## Computed net spin moment per atom, density of states near the Fermi level and Fermi velocity, crystals of space group P-6m2

For 8 crystals of space group P-6m2, the table shows net spin moment per atom, density of states near the Fermi level and Fermi velocity. These are results of r2SCAN calculations run in GPAW. Before these calculations, each structure was relaxed using PBEsol.

```
crystal  net moment per atom (μB)  DOS within 0.2 eV of the Fermi level (states/eV per atom)  mean Fermi velocity (×10⁵ m/s)
Cr2SbTe                       1.7                                                      0.340                            4.72
Co3Rh                         1.5                                                      0.761                            3.91
Co3Pd                         1.5                                                      0.779                            3.62
V2SbTe                        1.0                                                      0.565                            3.39
Co3Ag                         1.3                                                      0.792                            3.26
Fe2SbTe                       0.9                                                      0.889                            2.75
GaCuO2                        0.0                                                      0.572                            2.54
Fe2AsBr                       1.4                                                      1.165                            1.96
```

The net spin moment per atom and the Fermi velocity broadly rise together in this table. Fe2AsBr and V2SbTe are an exception. The net spin moment per atom of Fe2AsBr, 1.4 μB, exceeds that of V2SbTe, 1.0 μB, yet the Fermi velocity of Fe2AsBr is lower: 1.96 ×10⁵ m/s against 3.39 ×10⁵ m/s. At the top of the range in net spin moment per atom stands Cr2SbTe, with 1.7 μB. At the bottom stands GaCuO2, with 0.0 μB.